### Crystals that contain barium: density and band gap

We calculated the density and band gap of 10 crystals that contain barium with HSE06 in the unnamed code, and the results are listed below. The mean atomic mass is included for reference and follows from the formula alone.

```
crystal	structure	density (g/cm³)	mean atomic mass (u)	band gap (eV)
BaS	rock salt	4.28	84.70	3.1
BaSrTi2O6	R3m	5.58	41.67	3.8
BaTiO3	P4mm	6.00	46.64	3.4
BaZrO3	cubic perovskite	6.23	55.31	4.7
Ba2LaRuO6	R-3	6.53	61.06	2.2
Ba2ZrSnO6	Fm-3m	6.72	58.06	5.9
Ba2CeRuO6	Fm-3m	6.90	61.18	0.0
BaSnO3	cubic perovskite	7.21	60.81	2.6
BaTaO3	cubic perovskite	8.95	73.26	0.0
BaAu5	P6/mmm	13.23	187.03	0.0
```

As a rule of thumb, the mean atomic mass tends to be lower where the band gap is larger. There are exceptions. Not every crystal fits, though. BaS has a larger band gap than Ba2LaRuO6 (3.1 eV against 2.2 eV), yet a higher mean atomic mass (84.70 u against 61.06 u). Ba2ZrSnO6 is a further exception. Its band gap is larger than that of BaSrTi2O6 (5.9 eV against 3.8 eV), yet its mean atomic mass is higher than that of BaSrTi2O6 (58.06 u against 41.67 u).